Listed here are 10 crystals of space group P1 with their Poisson's ratio and density. All values were calculated with PET-OMAD-S in UPET 0.3.1.

\begin{tabular}{lrr}
\hline
crystal & Poisson's ratio & density (g/cm³) \\
\hline
Pd4Te3Se4S & 0.381 & 7.7 \\
K3NaH4S4 & 0.358 & 1.4 \\
InAgTeSe & 0.325 & 7.5 \\
CdPb3Te2SeS & 0.316 & 8.0 \\
Cd2SiGeAsP3 & 0.299 & 4.6 \\
AlGa3In8P12 & 0.293 & 4.5 \\
Al6Ga4In2As3P9 & 0.280 & 3.7 \\
Ge2SnPbBi4Te10 & 0.271 & 7.3 \\
ZnHgSnSe3S & 0.256 & 6.0 \\
TaNbMo2As8 & 0.256 & 8.6 \\
\hline
\end{tabular}

Sorting the entries by Poisson's ratio gives no recognizable pattern in the density. A mean Poisson's ratio of 0.328 holds for the 4 crystals that contain sulfur, against 0.287 for all others.